**Table of surface energy and mean nearest-neighbour distance for films with (100) faces**

The table lists surface energy and mean nearest-neighbour distance for 6 films with (100) faces, all calculated at the CHGNet 0.3.0 level with the chgnet package.

```
crystal         crystal structure    film  surface energy (J/m²)  mean nearest-neighbour distance (Å)
Zr2N(100)                  rutile   8.1 Å                  1.220                               2.2231
Hf2Pd(100)                 I4/mmm   9.8 Å                  1.510                               2.8007
ZrO2(100)                P4_2/nmc   9.0 Å                  1.042                               2.0850
Cs2SnCl6(100)               Fm-3m  11.4 Å                  0.052                               2.7486
Mg5Te3Se2(100)               C2/m  18.3 Å                  0.145                               2.7785
GaAl3N4(100)               Pmn2_1   7.8 Å                  1.499                               1.8594
```

Plotted against each other, mean nearest-neighbour distance and surface energy show no clear pattern for these crystals. For Hf2Pd(100) the mean nearest-neighbour distance is 2.8007 Å and for Mg5Te3Se2(100) it is 2.7785 Å, nearly equal. The surface energy, however, is 1.510 J/m² for Hf2Pd(100) and 0.145 J/m² for Mg5Te3Se2(100).